The band gaps of crystals of two elements

Calculations with rev-vdW-DF2 in CP2K yield the band gaps of the 7 crystals of two elements in the table. Structural relaxation had been carried out separately, with HSE06+D3. The column of mean atomic mass is derived from the formula rather than calculated.

| crystal | band gap (eV) | mean atomic mass (u) |
|---|---|---|
| HfSe3 (P2_1/m) | 0.3 | 103.9 |
| ZrSe3 (P2_1/m) | 0.4 | 82.0 |
| Te2C (Pnma) | 1.0 | 89.1 |
| WS2 (P6_3/mmc) | 1.1 | 82.7 |
| Se2C (Pnma) | 2.3 | 56.7 |
| CS2 (Pnma) | 3.1 | 25.4 |
| CO2 (Pnma) | 6.7 | 14.7 |

In the table, the largest band gap belongs to CO2 (6.7 eV) and the smallest band gap to HfSe3 (0.3 eV). The mean atomic mass and the band gap tend to move in opposite directions across the table. A counterexample is Te2C, whose mean atomic mass of 89.1 u is higher than the 82.0 u of ZrSe3, while its band gap, 1.0 eV, is larger than the 0.4 eV found for ZrSe3. Among the crystals, 4 contain carbon. Their mean band gap is 3.3 eV, that of the others 0.6 eV.